Table of density, Young's modulus and volume per atom for crystals of space group P-43m

Values of density, Young's modulus and volume per atom for 13 crystals of space group P-43m. They were calculated in UPET with PET-OMAD-S.

| crystal | density (g/cm³) | Young's modulus (GPa) | volume per atom (Å³) |
|---|---|---|---|
| Al3InP4 | 3.076 | 97.06 | 21.6 |
| B4P3N | 3.103 | 411.53 | 10.0 |
| Si4Ge3Sn | 4.131 | 104.19 | 22.6 |
| Al3InAs4 | 4.265 | 81.98 | 24.1 |
| Al3InSb4 | 4.671 | 67.09 | 30.3 |
| In4P3N | 5.200 | 92.81 | 22.6 |
| B4SbAs3 | 5.531 | 226.49 | 14.6 |
| Zn4Se3O | 5.545 | 82.40 | 19.3 |
| Si3PbC4 | 5.885 | 249.49 | 12.0 |
| Mg4Ag4Sb3As | 6.121 | 32.36 | 21.9 |
| SiSn3C4 | 6.262 | 220.23 | 14.3 |
| SiGe4Pb3 | 6.812 | 44.66 | 28.7 |
| LuSc3Au4Sn4 | 9.700 | 109.02 | 22.4 |

A larger volume per atom mostly goes with a lower Young's modulus in this table. Compare Si4Ge3Sn with Zn4Se3O. Si4Ge3Sn has the larger volume per atom (22.6 Å³ against 19.3 Å³), but its Young's modulus is higher (104.19 GPa against 82.40 GPa). Al3InAs4 and Mg4Ag4Sb3As do not follow the trend either. The volume per atom of Al3InAs4 (24.1 Å³) is larger than that of Mg4Ag4Sb3As (21.9 Å³), but the Young's modulus of Al3InAs4 (81.98 GPa) is higher than the Young's modulus of Mg4Ag4Sb3As (32.36 GPa). Young's modulus ranges from 32.36 GPa for Mg4Ag4Sb3As to 411.53 GPa for B4P3N.